# Computed formation energy and density for crystals that contain silicon

Below are formation energy and density for 9 crystals that contain silicon. All numbers come from our own PBE calculations in Quantum ESPRESSO.

```
crystal      structure  formation energy (eV/atom)  density (g/cm³)
SiC                R3m                     −0.2719              3.2
Mo5Si3        P6_3/mcm                     −0.3082              8.0
TiNbSi2         P4/mmm                     −0.3454              4.9
BaSi2           P4_132                     −0.3639              4.2
HfTiSi2           Pmmm                     −0.4629              7.3
TiMoSi2         Pmn2_1                     −0.5185              5.7
LaAlSi          I4_1md                     −0.6871              4.7
ZrHfCo4Si4        C2/m                     −0.7653              7.6
Cs2Sr8Si3S5       Fmm2                     −0.9493              3.3
```

The density spans from 3.2 g/cm³ for SiC to 8.0 g/cm³ for Mo5Si3. In this table the density and the formation energy show no clear relation.

PBE usually gives volumes slightly larger than measured, and so densities slightly too low.